The table lists the calculated electron affinity and minimum direct gap of 10 films with (010) faces. All values were obtained with r2SCAN+D3(BJ) in VASP. The crystal structures were relaxed beforehand with r2SCAN.

| crystal | crystal structure | film | electron affinity (eV) | minimum direct gap (eV) |
|---|---|---|---|---|
| CaCl2(010) | Pnnm | 16.2 Å | 2.28 | 5.97 |
| NaHO(010) | P2_1/m | 11.8 Å | 1.11 | 3.32 |
| BiSeI(010) | Pnma | 4.2 Å | 3.97 | 2.41 |
| Ga3AlN4(010) | Cm | 7.9 Å | 3.62 | 2.33 |
| Al5SbAs3P(010) | Cm | 4.1 Å | 3.62 | 2.27 |
| AlIn2P3(010) | Cc | 10.5 Å | 3.68 | 1.87 |
| Na3BiO4(010) | P2/c | 13.4 Å | 3.53 | 1.46 |
| Al3SbPN(010) | Cm | 5.4 Å | 4.53 | 0.79 |
| GaIn2SbAs2(010) | Imm2 | 19.3 Å | 4.10 | 0.64 |
| SiGe3(010) | Imm2 | 19.6 Å, H-capped | 3.70 | 0.59 |

Of the crystals listed, CaCl2(010) has the largest minimum direct gap (5.97 eV) and SiGe3(010) the smallest minimum direct gap (0.59 eV). Where the electron affinity is larger, the minimum direct gap is mostly smaller. This trend is not followed by BiSeI(010) and Na3BiO4(010). For BiSeI(010), the electron affinity is 3.97 eV and the minimum direct gap is 2.41 eV, while for Na3BiO4(010) they are 3.53 eV and 1.46 eV. Thus the electron affinity of BiSeI(010) is larger, but its minimum direct gap is larger. Another deviation is observed for Al3SbPN(010) and SiGe3(010). The larger electron affinity is obtained for Al3SbPN(010) (4.53 eV, against 3.70 eV for SiGe3(010)), but the minimum direct gap of Al3SbPN(010), 0.79 eV, is larger than the value of 0.59 eV obtained for SiGe3(010).